Change in volume per atom, distance to the site's neighbours and substitution energy of point defects in crystals that contain boron

The table below gives the change in volume per atom, distance to the site's neighbours and substitution energy of 13 point defects in crystals that contain boron, calculated with r2SCAN in the unnamed code.

\begin{tabular}{lrrrrr}
\hline
crystal & crystal structure & defect & change in volume (\%) & mean distance to neighbours (Å) & substitution energy (eV) \\
\hline
LaBC & I4mm & Lu-doped, cell of 24 atoms & -3.00 & 2.76 & -0.172 \\
ThOs2B2 & Fddd & Zr-doped, cell of 30 atoms & -1.34 & 2.97 & 1.207 \\
NbB2 & P6/mmm & V-doped, cell of 54 atoms & -0.75 & 2.41 & 0.232 \\
ThWB4 & Cmmm & Mo-doped, cell of 24 atoms & 0.01 & 2.45 & -0.267 \\
KZn2BBr2O3 & R32 & S-doped, cell of 36 atoms & 0.17 & 1.86 & 2.878 \\
AlGaW2B2 & Amm2 & Ge-doped, cell of 30 atoms & 0.22 & 2.35 & 1.362 \\
AlCu2BS4 & I-4 & Zn-doped, cell of 32 atoms & 0.33 & 2.30 & 1.384 \\
WB2 & P6\_3/mmc & Ta-doped, cell of 48 atoms & 0.34 & 2.36 & -1.171 \\
B & R-3m & Li-doped, cell of 48 atoms & 0.47 & 2.05 & 4.016 \\
AgBC4N4 & P-43m & P-doped, cell of 40 atoms & 0.69 & 1.54 & 1.515 \\
BC2N & P222\_1 & O-doped, −0.8\% biaxial strain in the (010) plane, cell of 32 atoms & 1.09 & 1.72 & 1.284 \\
MgB2 & P6/mmm & P-doped, cell of 72 atoms & 1.37 & 1.91 & -0.425 \\
ZrB2 & P6/mmm & P-doped, cell of 24 atoms & 2.69 & 1.96 & 2.178 \\
\hline
\end{tabular}

Of all entries, P-doped AgBC4N4 shows the smallest distance to the site's neighbours, 1.54 Å, while Zr-doped ThOs2B2 shows the largest, 2.97 Å. On the whole, the distance to the site's neighbours and the change in volume per atom move in opposite directions: a larger distance to the site's neighbours mostly goes with a smaller change in volume per atom.

One exception is Ta-doped WB2. Its distance to the site's neighbours of 2.36 Å is larger than the 1.86 Å of S-doped KZn2BBr2O3, but its change in volume per atom, 0.34 %, is larger than that of S-doped KZn2BBr2O3, 0.17 %. A further case is P-doped ZrB2 compared with P-doped AgBC4N4. Although P-doped ZrB2 has the larger distance to the site's neighbours (1.96 Å versus 1.54 Å), its change in volume per atom is larger, at 2.69 % versus 0.69 %.

The defects are neutral, and their energies are for atoms exchanged with the pure elements.